In a series of MACE calculations with MACE-MPA-0+D3(BJ), the mean nearest-neighbour distance and interlayer binding energy were determined for 10 sheets that contain selenium, and the table summarizes the outcome.

<table>
<tr><th>crystal</th><th>form</th><th>mean nearest-neighbour distance (Å)</th><th>binding energy of the two layers (J/m²)</th></tr>
<tr><td>Ga2TeSe</td><td>parallel, Te over Ga</td><td>2.5080</td><td>0.34</td></tr>
<tr><td>ScSbTeSe2</td><td>parallel, Te over Sb</td><td>2.8046</td><td>0.45</td></tr>
<tr><td>GaInTeSe</td><td>parallel, Se over Te</td><td>2.6396</td><td>0.21</td></tr>
<tr><td>BiSbTe2Se</td><td>turned 180°, Te over Te</td><td>2.9818</td><td>0.42</td></tr>
<tr><td>InSe</td><td>turned 180°, Se over Se</td><td>2.6646</td><td>0.16</td></tr>
<tr><td>BiSbTeSe2</td><td>parallel, Se over Bi</td><td>2.9042</td><td>0.36</td></tr>
<tr><td>MoTeSe</td><td>turned 180°, Te over Mo</td><td>2.6051</td><td>0.54</td></tr>
<tr><td>GaInSe2</td><td>turned 180°, Se over a hollow</td><td>2.5790</td><td>0.30</td></tr>
<tr><td>Bi2Te2Se</td><td>turned 180°, Te over Te</td><td>3.0523</td><td>0.26</td></tr>
<tr><td>GaSe</td><td>turned 180°, Se over Se</td><td>2.4612</td><td>0.17</td></tr>
</table>

In the present set, the interlayer binding energy varies without any clear dependence on the mean nearest-neighbour distance. The interlayer binding energy of MoTeSe, 0.54 J/m², is the highest in the set, whereas that of InSe, 0.16 J/m², is the lowest. For the 7 crystals that contain tellurium, the mean interlayer binding energy is 0.37 J/m², and for all other crystals in the table it is 0.21 J/m².